For 9 oxygen vacancies in crystals that contain oxygen, the table gives the density of states near the Fermi level and maximum shift of a host atom as calculated with PBEsol in Quantum ESPRESSO 7.5.

```
crystal,crystal structure,defect,DOS within 0.4 eV of the Fermi level (states/eV per atom),max. shift of a host atom (Å)
Sr2TiNbO6,P4/mmm,"O vacancy (next to 1 Nb and 1 Ti), cell of 29 atoms",0.3,0.17
ReW2O9,Cmmm,"O vacancy (site 2 of 4), cell of 23 atoms",0.3,0.36
CrO2,P4_2/mnm,"O vacancy, cell of 23 atoms",0.4,0.27
IrO2,P4_2/mnm,"O vacancy, cell of 23 atoms",0.5,0.21
TiVO4,Cmmm,"O vacancy (next to 2 Ti and 1 V), cell of 23 atoms",0.5,0.30
SrCaRu2O6,Amm2,"O vacancy (site 4 of 4), cell of 29 atoms",0.7,0.15
BaTi2As2O,P4/mmm,"O vacancy, cell of 23 atoms",0.7,0.06
RuO2,P4_2/mnm,"O vacancy, cell of 23 atoms",0.7,0.04
Zr3O,P6_322,"O vacancy, cell of 23 atoms",0.7,0.04
```

In most cases, a crystal with a higher density of states near the Fermi level has a smaller maximum shift of a host atom. The O vacancy in TiVO4 goes against this tendency. Its density of states near the Fermi level is higher than that of the O vacancy in Sr2TiNbO6 (0.5 states/eV per atom against 0.3 states/eV per atom), yet its maximum shift of a host atom, 0.30 Å, is larger than the 0.17 Å of the O vacancy in Sr2TiNbO6.